Crystals of space group R3c that contain oxygen: computed minimum direct gaps

Below you will find minimum direct gaps of 6 crystals of space group R3c that contain oxygen. The numbers come from WC calculations run in SIESTA. Structural relaxation was done separately and earlier, with PBEsol. The average atomic mass needs no calculation of this kind, since the formula fixes it.

| crystal | minimum direct gap (eV) | mean atomic mass (u) |
|---|---|---|
| AlInO3 | 2.40 | 38 |
| AlBiO3 | 2.90 | 57 |
| LiTaO3 | 3.66 | 47 |
| AlGaO3 | 3.95 | 29 |
| LiNbO3 | 3.42 | 30 |
| ScAlO3 | 4.83 | 24 |

Sorting by mean atomic mass mostly sorts by minimum direct gap in reverse: crystals with a higher mean atomic mass generally show a smaller minimum direct gap. AlBiO3 and AlInO3 are a case where it does not hold. AlBiO3 has 57 u for mean atomic mass and AlInO3 has 38 u, yet the minimum direct gap of AlBiO3 is larger, at 2.90 eV against 2.40 eV. For minimum direct gap, the range runs from 2.40 eV for AlInO3 up to 4.83 eV for ScAlO3.